Density and minimum direct gap of crystals that contain lead: calculated values

For 14 crystals that contain lead I computed the density and minimum direct gap with PBE in CP2K 2026.2. The table gives the results. Measured volumes are usually slightly smaller than those from PBE, so the densities here are likely slightly too low.

| crystal | structure | density (g/cm³) | minimum direct gap (eV) |
|---|---|---|---|
| Ti2SnPb3O9 | P4mm | 7.436 | 2.291 |
| Pb6Se5S | P2/m | 7.729 | 0.312 |
| HfSnPb2O6 | R3m | 9.276 | 2.913 |
| MgPb2SeS2 | I4/mmm | 6.310 | 1.214 |
| Pb2SeS | P3m1 | 6.123 | 1.208 |
| CaTi2PbSO5 | Amm2 | 4.961 | 1.842 |
| Si2PbC3 | P3m1 | 6.295 | 1.605 |
| MgPbSe2 | I4/mcm | 6.388 | 0.147 |
| Ba2ZrPbO6 | Fm-3m | 6.952 | 1.842 |
| V2Pb2O7 | Fd-3m | 7.462 | 0.325 |
| Nb2PbAs2O9 | I4/mmm | 6.311 | 1.353 |
| SiGeSnPbO8 | P2 | 6.936 | 0.354 |
| Sn2PbC3 | P3m1 | 7.531 | 0.379 |
| Hf2SiPbO8 | I-4m2 | 7.945 | 1.974 |

The highest density I found is that of HfSnPb2O6 (9.276 g/cm³). The lowest density is that of CaTi2PbSO5 (4.961 g/cm³). I find no clear link between the density and the minimum direct gap in this set. The mean density is 7.795 g/cm³ for the 4 crystals that contain tin and 6.648 g/cm³ for the remaining ones.